### Values of substitution energy and density of states near the Fermi level for a set of point defects in crystals that contain barium

We look at 8 point defects in crystals that contain barium in this table. The columns hold the substitution energy and density of states near the Fermi level. Every value was calculated with VASP using r2SCAN.

```
crystal      crystal structure                      defect  substitution energy (eV)  DOS within 0.4 eV of the Fermi level (states/eV per atom)
BaRh2              cubic Laves  La-doped, cell of 24 atoms                     −2.03                                                      0.970
BaPtSi3                   I4mm  Sr-doped, cell of 25 atoms                     −0.19                                                      0.306
Ba3Zn2Au2P4              P-3m1  Ag-doped, cell of 44 atoms                      0.38                                                      0.083
Ba3P                  P6_3/mcm  La-doped, cell of 24 atoms                      0.43                                                      1.200
BaGa2H2                  P-3m1  Si-doped, cell of 30 atoms                      0.62                                                      0.116
BaCu4As2                  R-3m  Sn-doped, cell of 28 atoms                      0.99                                                      0.268
BaMg2Ge2                I4/mmm  Pb-doped, cell of 25 atoms                      1.10                                                      0.347
Ba2IrO4                 I4/mmm   S-doped, cell of 35 atoms                      2.10                                                      0.478
```

In this set, La-doped Ba3P has the highest density of states near the Fermi level: 1.200 states/eV per atom. Ag-doped Ba3Zn2Au2P4 lies at the other end, with 0.083 states/eV per atom. In this table, knowing the substitution energy of a crystal tells you little about its density of states near the Fermi level. The two are not clearly linked. Each defect is neutral. The energy counts atoms as taken from or given to the pure elements.